A comparison of point defects in crystals that contain tin by distance to the site's neighbours and change in volume per atom

The table below lists the distance to the site's neighbours and change in volume per atom of 12 point defects in crystals that contain tin, all of which I calculated with SevenNet-l3i5 in SevenNet.

| crystal | crystal structure | defect | mean distance to neighbours (Å) | change in volume (%) |
|---|---|---|---|---|
| KSn2Cl5 | I4/mcm | Cs-doped, cell of 32 atoms | 3.6248 | 3.17 |
| SnPb3Se4 | Pm-3m | 12.5% Cl | 3.1376 | 0.73 |
| NiAg2Sn | P4/nmm | 6.25% Cd | 2.9648 | 0.58 |
| SiGe3Sn4 | P3m1 | 25% In, +3% biaxial strain in the (0001) plane | 2.7540 | 0.43 |
| FePt2MoSn2 | R3m | Au-doped, cell of 24 atoms | 2.7019 | 0.53 |
| Ga4SnO8 | C2/m | 12.5% Cl | 2.6906 | 7.28 |
| Si3Ge4Sn | P-43m | Sb-doped, cell of 32 atoms | 2.6513 | 0.17 |
| Sr3Ti2SnO9 | P4/mmm | P-doped, cell of 30 atoms | 2.6345 | 16.31 |
| CdCu2SnS4 | I-42m | Se-doped, cell of 32 atoms | 2.5480 | 0.98 |
| GeSn3O8 | Immm | H-doped, cell of 24 atoms | 2.1704 | 2.74 |
| Si2GeSn3N8 | Pm | 12.5% C | 2.0263 | 1.88 |
| Si2SnO6 | C2 | Al-doped, cell of 36 atoms | 1.7637 | -1.35 |

As far as this table shows, the distance to the site's neighbours does not follow the change in volume per atom in any obvious way. I found the largest change in volume per atom for P-doped Sr3Ti2SnO9, at 16.31 %, while the smallest belongs to Al-doped Si2SnO6, at -1.35 %.